**Calculated band gap and volume per atom of crystals of space group R-3m that contain sulfur**

For 7 crystals of space group R-3m that contain sulfur, the band gap and volume per atom were computed with PBE, using the unnamed plane-wave code. The results are given in the table.

| crystal | band gap (eV) | volume per atom (Å³) |
|---|---|---|
| MgNi4S8 | 0.000 | 18.17 |
| HfSn3S8 | 0.708 | 24.36 |
| TiSn3S8 | 0.551 | 23.56 |
| Li2Pd3C8S | 0.000 | 16.48 |
| MgZn3S4 | 0.319 | 16.94 |
| Ni3Pb2S2 | 0.000 | 18.42 |
| ZrSn3S8 | 0.649 | 24.50 |

The volume per atom and the band gap tend to go together in this table: a larger volume per atom usually comes with a larger band gap. Ni3Pb2S2 and MgZn3S4 go against this trend. Ni3Pb2S2 has the larger volume per atom of the two (18.42 Å³ against 16.94 Å³), yet its band gap (0.000 eV) is smaller than that of MgZn3S4 (0.319 eV). Band gaps calculated with PBE are usually smaller than measured ones.